Here are 7 crystals that contain rubidium. Their minimum direct gap, formation energy and effective electron mass were calculated with LDA in SIESTA 5.4.2.

```
crystal     structure  minimum direct gap (eV)  formation energy (eV/atom)  electron mass (mₑ)
Rb2Zn3TeN2     P6/mmm                      0.8                      -0.301                0.20
RbMg2AsSe       I-4m2                      0.8                      -0.759                0.13
RbNaPb2I6      P4/mmm                      1.0                      -1.131                0.13
RbNaPb2Br6     P4/mmm                      1.2                      -1.371                0.17
Rb2NbSbO6       Fm-3m                      1.8                      -2.336                0.33
RbNaPb2F6      P4/mmm                      3.3                      -2.530                0.45
Rb3TaNb2O9         Cm                      2.2                      -3.002                0.50
```

Rb2Zn3TeN2 tops the table in formation energy with -0.301 eV/atom, while Rb3TaNb2O9 sits at the bottom with -3.002 eV/atom. Crystals with a higher formation energy mostly have a smaller minimum direct gap. RbNaPb2F6 breaks the pattern relative to Rb3TaNb2O9, with a higher formation energy (-2.530 eV/atom vs -3.002 eV/atom) but a larger minimum direct gap (3.3 eV vs 2.2 eV).

Some of these crystals exist only on paper, and calculations of this kind can't show which of them can be made.